## Calculated density, degree of spin polarisation near the Fermi level and mean nearest-neighbour distance of crystals of three elements

The density, degree of spin polarisation near the Fermi level and mean nearest-neighbour distance were calculated for 9 crystals of three elements. The method is PBEsol. The program is Quantum ESPRESSO 7.5.

| crystal | structure | density (g/cm³) | degree of spin polarisation (%) | mean nearest-neighbour distance (Å) |
|---|---|---|---|---|
| FeNiF4 | Cmmm | 4.60 | 100 | 1.997 |
| MnCoS | half-Heusler | 6.35 | 100 | 2.315 |
| TiNbO4 | P-4m2 | 5.63 | 84 | 1.960 |
| HfVS4 | R-3m | 5.65 | 66 | 2.507 |
| RbFe2As2 | I4/mmm | 5.83 | 65 | 2.541 |
| NiAgPt2 | R-3m | 16.12 | 62 | 2.618 |
| FeNi2Pt | Cmmm | 12.75 | 60 | 2.560 |
| TiMnSb | P6_3/mmc | 7.80 | 31 | 2.641 |
| MnNiTe2 | R-3m | 7.67 | 19 | 2.682 |

The degree of spin polarisation near the Fermi level and the mean nearest-neighbour distance tend to move in opposite directions. A higher degree of spin polarisation near the Fermi level mostly goes with a smaller mean nearest-neighbour distance. MnCoS is an exception. Its degree of spin polarisation near the Fermi level is higher than that of TiNbO4 (100 % against 84 %). But its mean nearest-neighbour distance is larger: 2.315 Å against 1.960 Å.